Calculated density of states near the Fermi level and maximum atomic spin moment of crystals of two elements

The table below lists the density of states near the Fermi level and maximum atomic spin moment of 6 crystals of two elements, all of which were calculated with AM05 in SIESTA 5.4.2.

```
crystal     structure  DOS within 0.2 eV of the Fermi level (states/eV per atom)  max. spin moment of an atom (μB)
HfCo2     cubic Laves                                                       1.36                             0.000
FeBr2          rutile                                                       1.34                             3.534
Al2Mo    antifluorite                                                       1.27                             0.000
TiW            P4/mmm                                                       1.25                             0.000
CrC         rock salt                                                       1.07                             0.558
Co3Si2          P-6m2                                                       1.00                             0.357
```

Within this set, the maximum atomic spin moment does not follow the density of states near the Fermi level in any recognisable way. The highest density of states near the Fermi level in the table belongs to HfCo2 (1.36 states/eV per atom), and the lowest to Co3Si2 (1.00 states/eV per atom).